### Calculated density of states near the Fermi level and formation energy of crystals that contain tellurium

The following values of density of states near the Fermi level and formation energy for 13 crystals that contain tellurium are calculated, not measured. The calculations used PBEsol as implemented in VASP 6.6.1. Mean atomic masses are taken from the chemical formula rather than from the calculations. These calculations say nothing about whether every crystal listed can be made, and some of them exist only on paper.

| crystal | structure | DOS within 0.2 eV of the Fermi level (states/eV per atom) | formation energy (eV/atom) | mean atomic mass (u) |
|---|---|---|---|---|
| Bi4TeSe3 | R-3m | 0.53 | -0.1745 | 150.05 |
| Sc6GaTe2 | P-62m | 1.19 | -0.7699 | 66.07 |
| Au4TeSe5 | I4/m | 0.41 | 0.0243 | 131.03 |
| BaNiTeS | Pmm2 | 0.59 | -1.0322 | 88.92 |
| Cu2HgSnTeSeS2 | Cm | 0.08 | -0.2351 | 89.64 |
| NbSbTe4 | Cmmm | 0.47 | 0.0170 | 120.84 |
| CrGeTe2 | Pnnm | 0.28 | 0.0538 | 94.96 |
| RuPbTeO3 | Amm2 | 0.55 | -0.6602 | 80.64 |
| Sc5GeTe4 | I4/m | 0.62 | -1.1532 | 80.78 |
| Rh3Te2 | Cmcm | 0.64 | -0.2725 | 112.79 |
| SbTe | P6_3/mmc | 0.72 | 0.2281 | 124.68 |
| NiAsTe | Immm | 0.59 | -0.0413 | 87.07 |
| NbTeO | Cmmm | 0.68 | -1.2859 | 78.83 |

Where the formation energy is higher, the mean atomic mass is usually higher too, although the relation is not strict. CrGeTe2 and Bi4TeSe3 run against this trend. The formation energy of CrGeTe2 is higher (0.0538 eV/atom versus -0.1745 eV/atom), while its mean atomic mass is lower (94.96 u versus 150.05 u).